Using SevenNet with SevenNet-l3i5, we calculated the lattice parameter a and elastic constant C13 of 7 crystals of space group P4/mmm that contain bromine. Here are the numbers.

```
crystal,a (Å),C13 (GPa)
LiCuBr2,3.823,31
Cs2CuPBr6,5.279,12
Cs2AgPBr6,5.378,10
Cs2HgPBr6,5.507,12
Mg2SnPBr3,5.668,24
CsPbBrCl2,5.739,7
CsKSn2Br6,5.864,8
```

On the whole, the elastic constant C13 goes down as the lattice parameter a goes up: where the lattice parameter a is larger, the elastic constant C13 is mostly lower. The trend does not hold for Mg2SnPBr3 and Cs2AgPBr6. The lattice parameter a is 5.668 Å for Mg2SnPBr3 and 5.378 Å for Cs2AgPBr6, while the elastic constant C13 is 24 GPa for Mg2SnPBr3, which is higher than the 10 GPa of Cs2AgPBr6. A good pair to compare is Mg2SnPBr3 and CsPbBrCl2. Their lattice parameters a are close, at 5.668 Å and 5.739 Å, while their elastic constants C13 are well apart, at 24 GPa and 7 GPa. The lattice parameter a is largest for CsKSn2Br6 (5.864 Å) and smallest for LiCuBr2 (3.823 Å).